Table: basal-plane Drude plasma energy, formation energy and minimum optical phonon frequency for crystals that contain copper

We ran PBE calculations in VASP 6.6.1 on 10 crystals that contain copper and collected their basal-plane Drude plasma energy, formation energy and minimum optical phonon frequency in the table below.

```json
[
  {"crystal": "CaCuSe2 (P4/mmm)", "basal-plane Drude plasma energy (eV)": 5.45, "formation energy (eV/atom)": -0.8995, "min. optical phonon at Γ (cm⁻¹)": -36.99},
  {"crystal": "Al4CuIr (I422)", "basal-plane Drude plasma energy (eV)": 6.06, "formation energy (eV/atom)": -0.4278, "min. optical phonon at Γ (cm⁻¹)": 125.21},
  {"crystal": "TiAlNiCu (P4mm)", "basal-plane Drude plasma energy (eV)": 5.60, "formation energy (eV/atom)": -0.3591, "min. optical phonon at Γ (cm⁻¹)": 145.06},
  {"crystal": "Al4CuRu (I422)", "basal-plane Drude plasma energy (eV)": 6.29, "formation energy (eV/atom)": -0.3199, "min. optical phonon at Γ (cm⁻¹)": 141.59},
  {"crystal": "TiTaCuRu (P4mm)", "basal-plane Drude plasma energy (eV)": 3.65, "formation energy (eV/atom)": -0.2455, "min. optical phonon at Γ (cm⁻¹)": 108.30},
  {"crystal": "TiCu (P4/nmm)", "basal-plane Drude plasma energy (eV)": 4.45, "formation energy (eV/atom)": -0.1381, "min. optical phonon at Γ (cm⁻¹)": 172.28},
  {"crystal": "AlCu (R-3m)", "basal-plane Drude plasma energy (eV)": 7.44, "formation energy (eV/atom)": -0.1203, "min. optical phonon at Γ (cm⁻¹)": 163.66},
  {"crystal": "CuSn (NiAs type)", "basal-plane Drude plasma energy (eV)": 8.37, "formation energy (eV/atom)": -0.0294, "min. optical phonon at Γ (cm⁻¹)": 104.81},
  {"crystal": "Co2Cu (CdI2 type)", "basal-plane Drude plasma energy (eV)": 6.49, "formation energy (eV/atom)": 0.0719, "min. optical phonon at Γ (cm⁻¹)": 98.61},
  {"crystal": "NiCu2Ag (P4/mmm)", "basal-plane Drude plasma energy (eV)": 5.58, "formation energy (eV/atom)": 0.1283, "min. optical phonon at Γ (cm⁻¹)": 117.78}
]
```

Plotting the basal-plane Drude plasma energy against the minimum optical phonon frequency for this set gives no clear pattern. The highest minimum optical phonon frequency belongs to TiCu, with 172.28 cm⁻¹, and the lowest minimum optical phonon frequency to CaCuSe2, with -36.99 cm⁻¹. The table lists imaginary phonon frequencies as negative values. Where one occurs, the structure cannot be taken as stable in the form given.